The table lists the maximum shift of a host atom, defect formation energy and gap between filled and empty levels of 11 point defects in crystals that contain selenium. All values were calculated with rev-vdW-DF2 in VASP.

<table>
<tr><th>crystal</th><th>crystal structure</th><th>defect</th><th>max. shift of a host atom (Å)</th><th>defect formation energy (eV)</th><th>gap between filled and empty levels (eV)</th></tr>
<tr><td>PtSnSe2S2</td><td>P3m1</td><td>Pt-on-Se antisite (next to 3 Pt), cell of 24 atoms</td><td>0.401</td><td>1.0</td><td>0.000</td></tr>
<tr><td>MoSeS</td><td>P6_3mc</td><td>Se vacancy, cell of 23 atoms</td><td>0.050</td><td>2.8</td><td>0.195</td></tr>
<tr><td>W2TeSe3</td><td>P3m1</td><td>Se-on-W antisite (next to 3 Se and 3 Te), cell of 24 atoms</td><td>0.544</td><td>3.1</td><td>0.000</td></tr>
<tr><td>Ga4SeS3</td><td>P3m1</td><td>Ga-on-Se antisite, −0.8% biaxial strain in the (0001) plane, cell of 32 atoms</td><td>0.181</td><td>2.7</td><td>0.000</td></tr>
<tr><td>W3MoSe8</td><td>Pmm2</td><td>W-on-Se antisite (site 2 of 4), cell of 24 atoms</td><td>0.160</td><td>5.7</td><td>0.000</td></tr>
<tr><td>Mo4Te3SeS4</td><td>Cm</td><td>Te-on-S antisite (site 2 of 4), cell of 24 atoms</td><td>0.156</td><td>1.1</td><td>0.630</td></tr>
<tr><td>GeSb2Se4</td><td>R3m</td><td>Se vacancy (next to 3 Ge), cell of 27 atoms</td><td>0.368</td><td>2.0</td><td>0.000</td></tr>
<tr><td>SnSeS</td><td>P6_3mc</td><td>S-on-Sn antisite, cell of 24 atoms</td><td>0.115</td><td>2.3</td><td>0.496</td></tr>
<tr><td>ZrHf2Se3S3</td><td>P3m1</td><td>Se-on-Hf antisite (next to 3 S and 3 Se), cell of 36 atoms</td><td>0.141</td><td>5.1</td><td>0.025</td></tr>
<tr><td>GeSb2Te2Se2</td><td>R3m</td><td>Se-on-Sb antisite (next to 3 Sb and 3 Se), cell of 28 atoms</td><td>0.169</td><td>0.2</td><td>0.000</td></tr>
<tr><td>ZrSeS</td><td>P3m1</td><td>S-on-Se antisite, cell of 27 atoms</td><td>0.024</td><td>-0.5</td><td>0.525</td></tr>
</table>

The Se-on-W antisite in W2TeSe3 has the largest maximum shift of a host atom here, 0.544 Å. The S-on-Se antisite in ZrSeS has the smallest, 0.024 Å. Look at the gap between filled and empty levels and the maximum shift of a host atom side by side. Where the gap between filled and empty levels is larger, the maximum shift of a host atom is mostly smaller. The Te-on-S antisite in Mo4Te3SeS4 and the Se vacancy in MoSeS do not fit the tendency. The Te-on-S antisite in Mo4Te3SeS4 has a larger gap between filled and empty levels (0.630 eV, against 0.195 eV for the Se vacancy in MoSeS). Its maximum shift of a host atom is larger all the same (0.156 Å, against 0.050 Å). Consider the 7 crystals that contain sulfur. Their maximum shift of a host atom averages 0.153 Å. For all other crystals, the average is 0.310 Å. The defects are neutral. Their energies are for atoms exchanged with the pure elements.